# On the maximum atomic spin moment and maximum gap near the Fermi level of point defects in crystals that contain hafnium

Calculated values of the maximum atomic spin moment and maximum gap near the Fermi level are given below for 10 point defects in crystals that contain hafnium. They were obtained with revPBE, using SIESTA. The geometries had been obtained in advance by relaxation with PBE.

```
crystal    crystal structure                                      defect  max. spin moment of an atom (μB)  max. gap near the Fermi level (eV)
ZrHfSi2O8              I-4m2  Si vacancy (site 1 of 2), cell of 35 atoms                              0.80                                3.62
ZrHfO4                I4_1/a                Zr vacancy, cell of 23 atoms                              0.71                                3.59
HfO2                I4_1/amd                  Nb-doped, cell of 30 atoms                              0.71                                3.53
ZrHf3O8                   P1  Hf vacancy (site 1 of 3), cell of 23 atoms                              0.81                                3.44
HfGeO4                I4_1/a                  Nb-doped, cell of 24 atoms                              0.73                                3.20
HfSi2SnO8              I-4m2                Sn vacancy, cell of 47 atoms                              0.36                                2.42
Cs2HfI6                Fm-3m                Cs vacancy, cell of 35 atoms                              0.04                                2.21
Ba2HfO4               I4/mmm           Cu interstitial, cell of 36 atoms                              0.33                                1.62
HfSn3O8                 Pmmm                   N-doped, cell of 24 atoms                              0.76                                1.02
HfTiNi2O6                 R3                  Sb-doped, cell of 40 atoms                              1.55                                0.96
```

The values of the maximum atomic spin moment are scattered without apparent order when they are set against the maximum gap near the Fermi level.